# Computed volume per atom and density for a set of crystals of space group I-4m2

We report the volume per atom and density of 10 crystals of space group I-4m2, calculated at the PBEsol level with VASP. The mean atomic mass is not a calculated quantity but follows directly from the chemical formula.

```
crystal	mean atomic mass (u)	volume per atom (Å³)	density (g/cm³)
HgTe	164	26.7	10.2
GaSb	96	22.9	7.0
ZrH	46	13.0	5.9
GaAs	72	22.6	5.3
BAs	43	13.6	5.2
Ga8Sb5P3	79	25.2	5.2
Ga8Sb3P5	67	23.1	4.9
GaP	50	20.1	4.2
BeS	21	14.2	2.4
LiMgBN2	14	12.6	1.8
```

The largest volume per atom in the table belongs to HgTe (26.7 Å³), and the smallest to LiMgBN2 (12.6 Å³). On the whole, the data show a positive tendency, with a larger volume per atom mostly found alongside a higher mean atomic mass. One exception is ZrH relative to BeS. The mean atomic mass is 46 u for ZrH and 21 u for BeS, but the volume per atom of ZrH, 13.0 Å³, is smaller than the 14.2 Å³ of BeS. A monotonic increase in the volume per atom is found for GaP 20.1 Å³, GaAs 22.6 Å³, GaSb 22.9 Å³, whose members differ by one element from the same group.